Calculated with PET-OMat-S in UPET, the density and mean nearest-neighbour distance of 20 crystals of space group P-3m1 that contain nitrogen are summarized in the following table. The column of mean atomic masses follows from the composition alone and required no calculation.

| crystal | mean atomic mass (u) | density (g/cm³) | mean nearest-neighbour distance (Å) |
|---|---|---|---|
| Na2MnN2 | 25.79 | 3.14 | 2.152 |
| Ti2CrN3 | 31.63 | 5.63 | 2.096 |
| TiVCrN3 | 32.14 | 5.91 | 2.064 |
| ScInBN3 | 35.43 | 4.50 | 1.740 |
| Mg2CdN2 | 37.81 | 4.81 | 2.201 |
| Ti2MoN3 | 38.95 | 6.64 | 2.126 |
| TiNbCrN3 | 39.13 | 6.64 | 2.106 |
| Nb2N3 | 45.57 | 7.08 | 1.864 |
| Ti3TaN4 | 47.57 | 7.74 | 2.168 |
| TiNb2MoN4 | 48.21 | 7.59 | 2.199 |
| CrMo5N6 | 51.32 | 8.70 | 2.147 |
| ZrHf3Al4N8 | 52.92 | 8.39 | 2.140 |
| Nb2CN | 52.96 | 7.91 | 2.229 |
| Ti2WN3 | 53.60 | 9.07 | 2.128 |
| ZrMo3N4 | 54.39 | 8.53 | 2.188 |
| HfAlN2 | 58.37 | 9.31 | 2.142 |
| Hf2Ti2AlN3 | 65.21 | 8.57 | 2.261 |
| In2PN | 68.66 | 6.59 | 2.521 |
| WMo2N3 | 69.63 | 11.45 | 2.177 |
| Hf2TiCN2 | 74.15 | 10.88 | 2.233 |

The density ranges from 3.14 g/cm³ for Na2MnN2 to 11.45 g/cm³ for WMo2N3. A higher density is, for most entries, accompanied by a higher mean atomic mass. One departure from this trend involves CrMo5N6 and In2PN: although the density of CrMo5N6 is higher (8.70 g/cm³ versus 6.59 g/cm³), its mean atomic mass, 51.32 u, is lower than that of In2PN, 68.66 u. The lower density of In2PN compared with CrMo5N6, despite its heavier atoms, follows from its volume per atom of 17.3 Å³ against 9.8 Å³. As density equals mean atomic mass divided by volume per atom, the larger volume accounts for the difference. Separating the 4 crystals that contain hafnium from the rest gives mean densities of 9.29 g/cm³ and 7.00 g/cm³, respectively.